Point defects in crystals that contain carbon: density of states near the Fermi level and maximum atomic spin moment

Here the density of states near the Fermi level and maximum atomic spin moment of 6 point defects in crystals that contain carbon are shown. Each value was calculated in GPAW, with PBEsol as the method.

```
crystal    crystal structure                             defect  DOS within 0.4 eV of the Fermi level (states/eV per atom)  max. spin moment of an atom (μB)
VSi3C4                  P3m1          B-doped, cell of 32 atoms                                                      0.274                               0.5
Nb4MnC2S4               P2/m                             25% Br                                                      0.389                               3.6
VSiC2                    R3m         Fe-doped, cell of 28 atoms                                                      0.466                               1.9
Na2Mn2CS                P4mm  C-on-S antisite, cell of 24 atoms                                                      0.640                               1.4
Nb2Cr2CN                P4mm         Fe-doped, cell of 24 atoms                                                      0.507                               1.2
ZrNbC2                  R-3m         Mn-doped, cell of 28 atoms                                                      0.315                               2.2
```

The lowest density of states near the Fermi level in this set, 0.274 states/eV per atom, belongs to B-doped VSi3C4, and the highest density of states near the Fermi level, 0.640 states/eV per atom, belongs to the C-on-S antisite in Na2Mn2CS. The density of states near the Fermi level does not follow the maximum atomic spin moment in any clear way for the crystals listed here.